## Calculated substitution energy and density of states near the Fermi level for point defects in crystals that contain nitrogen

Using Quantum ESPRESSO with LDA, we computed the substitution energy and density of states near the Fermi level of 16 point defects in crystals that contain nitrogen. The table summarizes the results.

```
crystal   crystal structure                                                              defect  substitution energy (eV)  DOS within 0.4 eV of the Fermi level (states/eV per atom)
HfNbN2                P-3m1                                          Bi-doped, cell of 32 atoms                       6.6                                                      0.263
TiMoN2                P-6m2                                           O-doped, cell of 36 atoms                      −1.1                                                      0.326
HfTi2CN2              P-3m1                                           V-doped, cell of 24 atoms                       1.3                                                      0.327
ZrHfN2                P-3m1                                          Bi-doped, cell of 32 atoms                       7.2                                                      0.256
HfTaN2                P-6m2                                           C-doped, cell of 36 atoms                       2.0                                                      0.333
ZrHfCN                  R3m                                           P-doped, cell of 28 atoms                       1.1                                                      0.243
TaNb2CN2                 C2  P-doped, +2.4% biaxial strain in the (100) plane, cell of 24 atoms                       0.2                                                      0.372
LaNiBN               P4/nmm                                          Zn-doped, cell of 32 atoms                       1.2                                                      0.407
Ga3AsPN                P3m1                                          Ge-doped, cell of 24 atoms                       1.4                                                      0.140
WMo3N4                P-6m2                                           O-doped, cell of 32 atoms                      −0.4                                                      0.428
Ti6C5N                 C2/m                                           S-doped, cell of 36 atoms                      −0.3                                                      0.241
TaNbVN3                P3m1                                           S-doped, cell of 24 atoms                       2.2                                                      0.181
MoN                P6_3/mmc                                          Sb-doped, cell of 32 atoms                       4.8                                                      0.412
HfN               rock salt                                          Ti-doped, cell of 32 atoms                       0.2                                                      0.284
Hf3CN2                P-3m1                                           B-doped, cell of 24 atoms                       1.1                                                      0.255
Ga3As2N                P3m1                                          Si-doped, cell of 24 atoms                       1.0                                                      0.135
```

For these crystals, knowing the density of states near the Fermi level says little about the substitution energy. Mean substitution energy: 0.0 eV for the 3 crystals that contain titanium, 2.2 eV for the others. The density of states near the Fermi level of Bi-doped ZrHfN2 is 0.256 states/eV per atom and that of B-doped Hf3CN2 is 0.255 states/eV per atom, nearly equal, but the substitution energies differ clearly, 7.2 eV versus 1.1 eV.